### Point defects in crystals that contain titanium: change in volume per atom, distance to the site's neighbours and density of states near the Fermi level

Recorded below are the change in volume per atom, distance to the site's neighbours and density of states near the Fermi level of 14 point defects in crystals that contain titanium. Every value was calculated with SCAN using VASP 6.6.1.

```
crystal     crystal structure                                             defect  change in volume (%)  mean distance to neighbours (Å)  DOS within 0.4 eV of the Fermi level (states/eV per atom)
Ti5Al2C3                 R-3m                                           6.67% Nb                 0.734                           2.2245                                                      0.326
TiNbCN                   P3m1                          W-doped, cell of 36 atoms                -0.015                           2.1460                                                      0.328
Ti3CN2                  P-3m1                         Cl-doped, cell of 24 atoms                 5.074                           2.3865                                                      0.362
Hf2Ti3C2N3             I4/mmm                                              25% P                 5.693                           2.3276                                                      0.366
TiSb2                  I4/mcm                         As-doped, cell of 24 atoms                -1.254                           2.8203                                                      0.376
ZrTi3Nb2N6             P4/mmm                                            16.7% C                 0.725                           2.1579                                                      0.385
TiAlCu2               Heusler                                              25% V                -0.244                           2.5953                                                      0.419
ZrTi2TaSi8               Pmm2                                           12.5% Sb                 6.589                           2.6959                                                      0.438
TiTaSi2                 P-6m2                                             25% Zr                 2.809                           2.8385                                                      0.461
TiB                      Pnma                                             25% Hf                 5.339                           2.4573                                                      0.495
Ti3CoRuMo                P4mm  16.7% Ta, +0.5% biaxial strain in the (001) plane                 0.435                           2.7071                                                      0.613
Ti2TaCo9               P4/mmm                                           11.1% Al                 3.365                           2.5979                                                      0.757
Ti3Pt                   Pm-3n                         Hf-doped, cell of 32 atoms                 0.969                           2.9332                                                      1.057
TiW                      Cmmm                                             25% Hf                 2.792                           2.7568                                                      1.159
```

No clear relation between the change in volume per atom and the density of states near the Fermi level appears in this table. Averaged over the 3 crystals that contain tantalum, the change in volume per atom is 4.254 %, against 1.841 % for the others. Of the crystals in the table, ZrTi2TaSi8 with 12.5% Sb has the largest change in volume per atom, at 6.589 %, and As-doped TiSb2 the smallest, at -1.254 %. For TiTaSi2 with 25% Zr and TiW with 25% Hf the change in volume per atom is nearly equal (2.809 %, 2.792 %), while the density of states near the Fermi level differs markedly (0.461 states/eV per atom, 1.159 states/eV per atom).